# Calculated formation energy, band gap and elastic constant C33 of crystals of space group I-4m2 that contain arsenic

The table lists 13 crystals of space group I-4m2 that contain arsenic with their formation energy, band gap and elastic constant C33. All values were calculated with PBEsol in the unnamed code.

| crystal | formation energy (eV/atom) | band gap (eV) | C33 (GPa) |
|---|---|---|---|
| In2CuAsS2 | -0.38 | 0.0 | 84 |
| AlGa2In2As5 | -0.27 | 0.2 | 95 |
| Al2CuAsS2 | -0.67 | 0.9 | 112 |
| GaIn2As2N | -0.03 | 0.0 | 102 |
| In5As2P3 | -0.20 | 0.2 | 87 |
| GaIn2SbAs2 | -0.14 | 0.0 | 77 |
| SrNiAgAs2 | -0.49 | 0.0 | 107 |
| Al5As2P3 | -0.52 | 1.3 | 119 |
| Al3BiAs2 | -0.21 | 0.6 | 88 |
| Ga2AgAsSe2 | -0.36 | 0.0 | 91 |
| LuScAs2O8 | -2.36 | 3.8 | 348 |
| In2CuAsTe2 | -0.21 | 0.0 | 72 |
| In2CuAsSe2 | -0.32 | 0.0 | 77 |

Of all crystals in the table, LuScAs2O8 has the highest elastic constant C33 and In2CuAsTe2 the lowest. The elastic constant C33 and the band gap tend to rise together. A higher elastic constant C33 usually comes with a larger band gap.

SrNiAgAs2 and In5As2P3 break the tendency. With 107 GPa, SrNiAgAs2 has a higher elastic constant C33 than In5As2P3, which has 87 GPa. Yet the band gap of SrNiAgAs2, 0.0 eV, is smaller than that of In5As2P3, 0.2 eV. Only one element differs along In2CuAsS2 84 GPa, In2CuAsSe2 77 GPa, In2CuAsTe2 72 GPa, each time one row further down the group. Each step lowers the elastic constant C33.

Band gaps from PBEsol are usually smaller than measured ones.